## Films with (110) faces: surface energy and mean nearest-neighbour distance

We run MACE-MPA-0 calculations in MACE 0.3.16 on 11 films with (110) faces and collect their surface energy and mean nearest-neighbour distance in the table below.

```
crystal       crystal structure    film  surface energy (J/m²)  mean nearest-neighbour distance (Å)
Ta(110)                     bcc  16.4 Å                    2.2                                 2.84
ThCl4(110)             I4_1/amd  11.9 Å                    0.2                                 2.71
Co2CuAg(110)               P4mm   5.7 Å                    1.5                                 2.45
ZrHfO4(110)              I4_1/a   3.6 Å                    0.8                                 2.00
Ni(110)                     fcc  14.7 Å                    3.3                                 2.44
AlIr(110)             CsCl type   4.2 Å                    2.1                                 2.59
Mo(110)                     bcc  11.2 Å                    2.8                                 2.70
CdS(110)            zinc blende   8.4 Å                    0.3                                 2.52
HfOs(110)             CsCl type   4.6 Å                    2.4                                 2.68
AlCo(110)             CsCl type   8.0 Å                    2.1                                 2.43
LaSb(110)             rock salt   4.6 Å                    0.8                                 3.09
```

The surface energy runs from 0.2 J/m² for ThCl4(110) up to 3.3 J/m² for Ni(110). Surface energy goes up and down with no clear relation to mean nearest-neighbour distance in these crystals. The mean nearest-neighbour distance doesn't separate Co2CuAg(110) from Ni(110) (2.45 Å against 2.44 Å), but the surface energy does: 1.5 J/m² against 3.3 J/m².